Calculated density and lattice parameter a of crystals of the Cu3Au type

Here 12 crystals of the Cu3Au type are set out with their density and lattice parameter a. None of these figures is measured: each was computed with PBE in GPAW 26.7.0.

| crystal | density (g/cm³) | a (Å) |
|---|---|---|
| Sr3Ca | 2.435 | 5.9113 |
| InCd3 | 7.950 | 4.5536 |
| Mg3Sn | 3.533 | 4.4827 |
| CdAu3 | 15.646 | 4.2105 |
| Au3Pd | 16.600 | 4.1165 |
| HfAl3 | 6.277 | 4.0942 |
| ScPt3 | 16.291 | 4.0049 |
| Al3Cu | 3.939 | 3.9345 |
| CrAl3 | 3.717 | 3.9017 |
| CoPd3 | 10.872 | 3.8656 |
| MnZn3 | 7.539 | 3.8099 |
| Fe3Si | 7.060 | 3.5833 |

Setting the lattice parameter a against the density, we find no consistent pattern in these crystals. Compare Al3Cu and CoPd3. Their lattice parameters a are nearly equal (3.9345 Å and 3.8656 Å), whereas the density is 3.939 g/cm³ for the one and 10.872 g/cm³ for the other.